For 15 crystals that contain gold, the table gives the mean nearest-neighbour distance and density. These values come from calculations with PET-OMAD-S, carried out in UPET. The mean atomic mass in the table is taken from the formula rather than from the calculations.

\begin{tabular}{lrrrr}
\hline
crystal & structure & mean nearest-neighbour distance (Å) & density (g/cm³) & mean atomic mass (u) \\
\hline
Sc3CuAu2Si3 & Amm2 & 2.553 & 7.65 & 75 \\
Au2Ge & cubic Laves & 2.871 & 13.69 & 156 \\
Au5Pt3 & R-3m & 2.822 & 20.22 & 196 \\
Ca2Ag3AuSi2S8 & P2 & 2.304 & 4.59 & 57 \\
MgAu3 & Cu3Au type & 2.874 & 15.21 & 154 \\
K3AuGe4 & Pmmn & 2.833 & 4.24 & 76 \\
Au2Sn & P6\_3/mmc & 2.813 & 14.48 & 171 \\
RbAuH2S2 & Pm & 1.827 & 4.57 & 58 \\
MgAuPd6 & P4/mmm & 2.759 & 11.90 & 107 \\
In2AuSn2 & I4/mmm & 3.105 & 9.23 & 133 \\
AgAuO & Cmme & 2.033 & 10.40 & 107 \\
AgAuSe & Fddd & 2.538 & 9.69 & 128 \\
InAu & P4/mmm & 2.886 & 12.98 & 156 \\
AlAuSe2 & I-42d & 2.456 & 6.64 & 95 \\
LiYAuP2 & Pmmm & 2.542 & 7.08 & 71 \\
\hline
\end{tabular}

On the whole, crystals with a higher mean atomic mass also have a larger mean nearest-neighbour distance, though the pattern is not without exceptions. Au5Pt3 does not fit this tendency: its mean atomic mass is higher than that of In2AuSn2 (196 u against 133 u), yet its mean nearest-neighbour distance is smaller (2.822 Å against 3.105 Å). Likewise, when we compare AgAuO with LiYAuP2, AgAuO has the higher mean atomic mass of the two, at 107 u versus 71 u, whereas its mean nearest-neighbour distance, 2.033 Å, is smaller than that of LiYAuP2, which is 2.542 Å. Of all the crystals listed, In2AuSn2 has the largest mean nearest-neighbour distance (3.105 Å) and RbAuH2S2 the smallest (1.827 Å).